# Crystals that contain yttrium: mean nearest-neighbour distance, formation energy, bulk modulus and shear modulus

The table contains 17 crystals that contain yttrium together with their mean nearest-neighbour distance, formation energy, bulk modulus and shear modulus, which were calculated with PET-OMat-S in UPET.

| crystal | structure | mean nearest-neighbour distance (Å) | formation energy (eV/atom) | bulk modulus (GPa) | shear modulus (GPa) |
|---|---|---|---|---|---|
| YScAlN3 | Pmmm | 2.19 | -1.46 | 184 | 115.2 |
| YSc4N5 | C2/m | 2.24 | -1.90 | 182 | 139.1 |
| YPt4B | P6/mmm | 2.45 | -0.79 | 182 | 64.8 |
| Y2Sc3N5 | I4/mmm | 2.26 | -1.84 | 170 | 130.8 |
| YScAl8In2N12 | Cm | 1.95 | -1.22 | 165 | 88.7 |
| YSc2In2N5 | C2/m | 2.29 | -1.01 | 165 | 96.1 |
| Y2Sc3In3N8 | Pm | 2.31 | -1.04 | 163 | 104.2 |
| Y6ScAlN8 | C2/m | 2.36 | -1.63 | 162 | 104.1 |
| Y6ScInN8 | C2/m | 2.39 | -1.54 | 157 | 105.8 |
| YZr2Al3Ni3 | Ima2 | 2.58 | -0.64 | 114 | 51.7 |
| Th3YP8 | Pm | 2.74 | -1.06 | 94 | 56.2 |
| Y3ScAu4 | Im-3m | 3.08 | -0.85 | 86 | 26.0 |
| CeYZn2Cu2P4 | Pm | 2.48 | -0.77 | 84 | 39.6 |
| Y2CdPdSn4 | P4/mmm | 3.16 | -0.56 | 65 | 18.7 |
| CaYAl8 | Cmmm | 2.72 | -0.22 | 62 | 14.8 |
| LuYMgAl | F-43m | 3.15 | -0.27 | 54 | 34.0 |
| CaY2Te2Se2 | P2/m | 2.93 | -1.71 | 36 | 23.1 |

YSc4N5 came out with the highest shear modulus, 139.1 GPa, and CaYAl8 with the lowest shear modulus, 14.8 GPa. I found that a higher shear modulus usually went together with a higher bulk modulus. Y6ScInN8 and YPt4B went against this. With 105.8 GPa, Y6ScInN8 had a higher shear modulus than YPt4B, which had 64.8 GPa. Even so, the bulk modulus of Y6ScInN8, 157 GPa, was lower than that of YPt4B, 182 GPa. For the 8 crystals that contain nitrogen, the mean shear modulus came to 110.5 GPa, compared with 36.5 GPa for all the others.